Indium-doped crystals: substitution energy and density of states near the Fermi level

Below are 10 indium-doped crystals with their substitution energy and density of states near the Fermi level. All values come from HSE06 calculations run in the unnamed code.

| crystal | crystal structure | defect | substitution energy (eV) | DOS within 0.4 eV of the Fermi level (states/eV per atom) |
|---|---|---|---|---|
| Sr2AlGa3Au4 | C222 | In-doped, cell of 30 atoms | 0.805 | 0.354 |
| RuSi | CsCl type | In-doped, cell of 32 atoms | 2.085 | 0.102 |
| AlCo2Si2 | P-3m1 | In-doped, cell of 45 atoms | 2.312 | 0.237 |
| MoP | WC type | In-doped, cell of 36 atoms | 4.555 | 0.286 |
| Mo3Sn | Pm-3n | In-doped, cell of 32 atoms | 0.413 | 0.454 |
| Ba2IrO4 | I4/mmm | In-doped, cell of 35 atoms | −2.623 | 0.239 |
| Sc4GaPt3 | R-3m | In-doped, cell of 32 atoms | 0.471 | 0.433 |
| TiAg | P4/nmm | In-doped, cell of 32 atoms | −0.231 | 0.358 |
| PdSe2 | Pa-3 | In-doped, cell of 24 atoms | 0.056 | 0.426 |
| Cu2GeS3 | Imm2 | In-doped, cell of 30 atoms | −0.329 | 0.158 |

In this set, the substitution energy does not follow the density of states near the Fermi level in any clear way. The highest substitution energy in the table belongs to In-doped MoP (4.555 eV), the lowest to In-doped Ba2IrO4 (−2.623 eV). The density of states near the Fermi level hardly separates In-doped AlCo2Si2 (0.237 states/eV per atom) from In-doped Ba2IrO4 (0.239 states/eV per atom). The substitution energy does, at 2.312 eV against −2.623 eV. All defects are treated as neutral. Defect energies refer to exchange of atoms with the pure elements.